### Crystals of two elements and their calculated minimum optical phonon frequency and density

The table below lists the minimum optical phonon frequency and density of 11 crystals of two elements, calculated with SCAN in VASP.

| crystal | structure | min. optical phonon at Γ (cm⁻¹) | density (g/cm³) |
|---|---|---|---|
| Cu2O | Pn-3m | -100 | 6.2 |
| CdTe | wurtzite | -40 | 5.7 |
| HgS | wurtzite | 34 | 7.5 |
| K3Bi | Fm-3m | 57 | 3.4 |
| CdAu3 | Cu3Au type | 63 | 16.6 |
| AgCl | wurtzite | 83 | 4.5 |
| Mg2Sn | antifluorite | 190 | 3.6 |
| MgO | wurtzite | 200 | 2.9 |
| Mg2Ge | antifluorite | 219 | 3.1 |
| SiC | wurtzite | 273 | 3.2 |
| MgO | P6_3/mmc | 291 | 3.1 |

The minimum optical phonon frequency ranges from -100 cm⁻¹ for Cu2O to 291 cm⁻¹ for MgO (P6_3/mmc). Crystals with a higher minimum optical phonon frequency tend to have a lower density, although the trend is not strict.

An exception is CdAu3: its minimum optical phonon frequency (63 cm⁻¹) is higher than that of CdTe (-40 cm⁻¹), yet its density (16.6 g/cm³) is higher than that of CdTe (5.7 g/cm³). For the 4 crystals that contain magnesium, the minimum optical phonon frequency averages 225 cm⁻¹. The remaining crystals average 53 cm⁻¹. Any negative entry among the phonon frequencies represents an imaginary mode. Its presence means that this form of the structure is not stable.